I calculated the lattice parameter a and minimum optical phonon frequency of 10 crystals with the Heusler structure with PBE. The program used was CP2K 2026.2. The results are collected in the table.

| crystal | a (Å) | min. optical phonon at Γ (cm⁻¹) |
|---|---|---|
| NbAlFe2 | 5.92 | 228.2 |
| Al2CuRh | 6.01 | 126.7 |
| VAlOs2 | 6.02 | 191.0 |
| TiZnIr2 | 6.13 | 161.7 |
| TaAlOs2 | 6.20 | 159.0 |
| NbAlOs2 | 6.21 | 185.5 |
| PtWGe2 | 6.29 | 122.1 |
| Ti2NbPt | 6.37 | 161.2 |
| LiTa2Mo | 6.40 | 101.4 |
| Ca2AuAs | 7.28 | 62.5 |

Most crystals with a higher minimum optical phonon frequency show a smaller lattice parameter a. This does not have to hold for every pair. Comparing NbAlOs2 and Al2CuRh shows an exception. The minimum optical phonon frequency is higher for NbAlOs2 (185.5 cm⁻¹) than for Al2CuRh (126.7 cm⁻¹). The lattice parameter a, however, is larger for NbAlOs2 (6.21 Å) than for Al2CuRh (6.01 Å). The table spans values of the lattice parameter a from 5.92 Å to 7.28 Å. The top value is found for Ca2AuAs. The bottom value is found for NbAlFe2. I split the table into two groups. The 5 crystals that contain aluminium have a mean lattice parameter a of 6.07 Å. For the rest, the mean is 6.49 Å.